All the values in the table below come from calculations, not measurements: PBE+D3(BJ) in VASP was used to work out the density of states near the Fermi level, outward shift of the neighbours and maximum shift of a host atom of 11 zirconium vacancies.

| crystal | crystal structure | defect | DOS within 0.4 eV of the Fermi level (states/eV per atom) | mean outward shift of neighbours (Å) | max. shift of a host atom (Å) |
|---|---|---|---|---|---|
| ZrTeSe | P3m1 | Zr vacancy, cell of 26 atoms | 0.4 | -0.058 | 0.09 |
| ZrTe2 | CdI2 type | Zr vacancy, cell of 26 atoms | 0.4 | -0.117 | 1.04 |
| ZrHfTeS3 | P3m1 | Zr vacancy, cell of 23 atoms | 0.2 | -0.117 | 0.32 |
| ZrMoS4 | Pmma | Zr vacancy, cell of 23 atoms | 0.6 | -0.118 | 0.60 |
| ZrTiSe2S2 | P-3m1 | Zr vacancy, cell of 23 atoms | 0.5 | 0.013 | 0.03 |
| ZrHfTe2Se2 | Pm | Zr vacancy, cell of 23 atoms | 0.4 | -0.044 | 0.16 |
| ZrSnTe4 | P3m1 | Zr vacancy, cell of 23 atoms | 0.4 | -0.145 | 1.25 |
| ZrTiSe4 | P2/m | Zr vacancy, cell of 23 atoms | 0.3 | -0.075 | 0.44 |
| ZrTiTe2Se2 | P2/m | Zr vacancy, −0.8% biaxial strain in the (001) plane, cell of 23 atoms | 0.4 | -0.068 | 0.28 |
| ZrSe3 | P2_1/m | Zr vacancy, cell of 31 atoms | 0.3 | -0.011 | 0.47 |
| Zr2Pt3Se7S3 | P3m1 | Zr vacancy (next to 6 Se), cell of 44 atoms | 0.3 | -0.046 | 0.28 |

The largest outward shift of the neighbours in this table is that of the Zr vacancy in ZrTiSe2S2, 0.013 Å, while the smallest is that of the Zr vacancy in ZrSnTe4, -0.145 Å. As a rule, crystals with a larger outward shift of the neighbours have a smaller maximum shift of a host atom, though there are exceptions. Compare the Zr vacancy in ZrSe3 with the Zr vacancy in ZrTiTe2Se2. Although the Zr vacancy in ZrSe3 has the larger outward shift of the neighbours of the two (-0.011 Å and -0.068 Å), its maximum shift of a host atom of 0.47 Å is larger than the 0.28 Å of the Zr vacancy in ZrTiTe2Se2. The 7 crystals that contain selenium have a mean outward shift of the neighbours of -0.041 Å, while the rest have a mean of -0.124 Å.